Calculated density of states near the Fermi level, formation energy, density and mean nearest-neighbour distance of crystals that contain rhodium

Values of density of states near the Fermi level, formation energy, density and mean nearest-neighbour distance are given for 10 crystals that contain rhodium. All were obtained from PBEsol calculations performed with VASP 6.6.1.

| crystal | structure | DOS within 0.2 eV of the Fermi level (states/eV per atom) | formation energy (eV/atom) | density (g/cm³) | mean nearest-neighbour distance (Å) |
|---|---|---|---|---|---|
| Ti3NiRh2 | P-3m1 | 1.2 | -0.61 | 8.035 | 2.606 |
| Rh2B | Pnnm | 0.8 | -0.26 | 10.207 | 2.089 |
| BaRh2Bi2 | I4/mmm | 0.8 | -0.39 | 9.941 | 2.846 |
| Ag3Rh3Sb2 | P4mm | 0.6 | -0.07 | 10.925 | 2.758 |
| LiTiRh2 | Heusler | 0.5 | -0.61 | 8.262 | 2.572 |
| YRh2Ge2 | I4/mmm | 0.5 | -0.93 | 8.554 | 2.573 |
| Al4CoNiRh2 | I4mm | 0.4 | -0.83 | 7.202 | 2.516 |
| Al5NiRh4 | P4/m | 0.4 | -0.99 | 7.796 | 2.537 |
| LiRh2Sn | Heusler | 0.3 | -0.56 | 9.620 | 2.649 |
| RhB | NiAs type | 0.1 | -0.43 | 9.474 | 2.115 |

The table shows a tendency for the formation energy to rise with the density. Contrary to this tendency, the formation energy of YRh2Ge2 (-0.93 eV/atom) is lower than that of Ti3NiRh2 (-0.61 eV/atom), even though the density of YRh2Ge2 (8.554 g/cm³) is higher than that of Ti3NiRh2 (8.035 g/cm³). The 3 crystals that contain nickel have a mean formation energy of -0.81 eV/atom, the others a mean of -0.46 eV/atom. The formation energy ranges from -0.99 eV/atom for Al5NiRh4 to -0.07 eV/atom for Ag3Rh3Sb2.